The table lists 6 point defects in crystals that contain lead together with their change in volume per atom and distance to the site's neighbours. All values were calculated with r2SCAN+rVV10+SOC in the unnamed code.

<table>
<tr><th>crystal</th><th>crystal structure</th><th>defect</th><th>change in volume (%)</th><th>mean distance to neighbours (Å)</th></tr>
<tr><td>Pb2SeS</td><td>P4/mmm</td><td>25% I</td><td>6.65</td><td>3.22</td></tr>
<tr><td>GePb3TeSe3</td><td>Cm</td><td>8.33% Cl</td><td>0.01</td><td>3.19</td></tr>
<tr><td>Sn3Pb3Se5S</td><td>P3m1</td><td>In-doped, cell of 48 atoms</td><td>-0.25</td><td>2.99</td></tr>
<tr><td>PbS</td><td>rock salt</td><td>Sc-doped, cell of 54 atoms</td><td>-1.04</td><td>2.66</td></tr>
<tr><td>PbO</td><td>P6_3mc</td><td>Sb-doped, cell of 32 atoms</td><td>-1.23</td><td>2.07</td></tr>
<tr><td>PbO2</td><td>Pa-3</td><td>25% Ge</td><td>-9.03</td><td>1.92</td></tr>
</table>

The change in volume per atom and the distance to the site's neighbours give exactly the same order. Sorting by either one lists the crystals in the same sequence. The largest distance to the site's neighbours in this set belongs to Pb2SeS with 25% I, and the smallest distance to the site's neighbours belongs to PbO2 with 25% Ge. Their values are 3.22 Å and 1.92 Å. Averaged over the 3 crystals that contain selenium, the distance to the site's neighbours is 3.13 Å. Averaged over all other crystals, it is 2.22 Å.